We calculated the maximum gap near the Fermi level, maximum shift of a host atom and outward shift of the neighbours of 7 silicon vacancies with GFN1-xTB. The calculations were run in tblite, and the results are collected in the table below.

| crystal | crystal structure | defect | max. gap near the Fermi level (eV) | max. shift of a host atom (Å) | mean outward shift of neighbours (Å) |
|---|---|---|---|---|---|
| SiGe2 | P3m1 | Si vacancy (site 1 of 2), cell of 23 atoms | 0.236 | 0.12 | -0.120 |
| Si5GeN8 | R-3m | Si vacancy (4-fold site), cell of 27 atoms | 2.088 | 0.26 | 0.246 |
| Si7SnC8 | Pm | Si vacancy (site 4 of 7), cell of 31 atoms | 2.000 | 0.35 | 0.252 |
| SiC | P6_3mc | Si vacancy (site 2 of 2), +4.5% biaxial strain in the (0001) plane, cell of 31 atoms | 1.823 | 0.36 | 0.313 |
| Si4SnC5 | R3m | Si vacancy (site 1 of 4), cell of 39 atoms | 1.093 | 0.45 | 0.334 |
| Si5SnC6 | Cm | Si vacancy (site 3 of 5), cell of 23 atoms | 2.620 | 0.82 | 0.433 |
| SiGe | P-6m2 | Si vacancy (next to 1 Ge and 3 Si), cell of 31 atoms | 0.341 | 0.77 | 0.498 |

Of the crystals listed, the Si vacancy in SiGe has the largest outward shift of the neighbours, at 0.498 Å, and the Si vacancy in SiGe2 has the smallest outward shift of the neighbours, at -0.120 Å. As a rule, crystals with a larger maximum shift of a host atom also have a larger outward shift of the neighbours, though the tendency is not strict. The Si vacancy in Si5SnC6 and the Si vacancy in SiGe show an exception. The maximum shift of a host atom is larger for the Si vacancy in Si5SnC6 (0.82 Å, against 0.77 Å for the Si vacancy in SiGe), yet the outward shift of the neighbours of the Si vacancy in Si5SnC6 is smaller: 0.433 Å against 0.498 Å.